# Calculated Young's modulus, longitudinal speed of sound and mean nearest-neighbour distance of crystals of four elements

Values of Young's modulus, longitudinal speed of sound and mean nearest-neighbour distance were computed with PET-OMAD-S in UPET 0.3.1 for 16 crystals of four elements. They are listed below.

<table>
<tr><th>crystal</th><th>structure</th><th>Young's modulus (GPa)</th><th>longitudinal speed of sound (km/s)</th><th>mean nearest-neighbour distance (Å)</th></tr>
<tr><td>Al3Ga3As5N</td><td>P31m</td><td>106.1</td><td>5.35</td><td>2.223</td></tr>
<tr><td>K3LaY2Te6</td><td>C2/m</td><td>38.1</td><td>3.19</td><td>3.176</td></tr>
<tr><td>MgSiSbAs</td><td>I2_12_12_1</td><td>55.6</td><td>4.49</td><td>2.495</td></tr>
<tr><td>Cs2CdPbBr6</td><td>P4/mmm</td><td>24.3</td><td>2.71</td><td>3.001</td></tr>
<tr><td>TiNbAlC</td><td>P3m1</td><td>255.8</td><td>7.33</td><td>2.308</td></tr>
<tr><td>La4AlAgSn2</td><td>C2/m</td><td>58.5</td><td>3.56</td><td>3.047</td></tr>
<tr><td>Zn2Hg2SeS3</td><td>P3m1</td><td>56.5</td><td>3.73</td><td>2.417</td></tr>
<tr><td>KLiCdTe2</td><td>I-4m2</td><td>20.4</td><td>2.56</td><td>3.019</td></tr>
<tr><td>HfTi2SiC4</td><td>P3m1</td><td>115.2</td><td>6.19</td><td>1.979</td></tr>
<tr><td>Zr2VCN2</td><td>P3m1</td><td>370.6</td><td>8.01</td><td>2.182</td></tr>
<tr><td>WSnTe2Se2</td><td>P-1</td><td>38.2</td><td>2.60</td><td>2.631</td></tr>
<tr><td>Hf3Ti3Mo2N4</td><td>C2</td><td>219.2</td><td>5.56</td><td>2.069</td></tr>
<tr><td>YSc2In3N6</td><td>P3m1</td><td>252.3</td><td>6.76</td><td>2.295</td></tr>
<tr><td>In2CuAgTe4</td><td>I-4</td><td>42.6</td><td>3.33</td><td>2.650</td></tr>
<tr><td>AlGa3Ag4S8</td><td>C2</td><td>55.3</td><td>4.57</td><td>2.334</td></tr>
<tr><td>TaMo2CN2</td><td>P-6m2</td><td>495.5</td><td>7.33</td><td>2.181</td></tr>
</table>

For most crystals in the table, a higher longitudinal speed of sound corresponds to a smaller mean nearest-neighbour distance. This does not hold for La4AlAgSn2 and WSnTe2Se2: La4AlAgSn2 has the higher longitudinal speed of sound of the two, 3.56 km/s compared with 2.60 km/s, while its mean nearest-neighbour distance of 3.047 Å is larger than the 2.631 Å of WSnTe2Se2. TiNbAlC and Hf3Ti3Mo2N4 form another exception. Although TiNbAlC has a higher longitudinal speed of sound than Hf3Ti3Mo2N4 (7.33 km/s and 5.56 km/s), the mean nearest-neighbour distance of TiNbAlC (2.308 Å) is larger than that of Hf3Ti3Mo2N4 (2.069 Å). K3LaY2Te6 has the largest mean nearest-neighbour distance (3.176 Å) and HfTi2SiC4 the smallest (1.979 Å).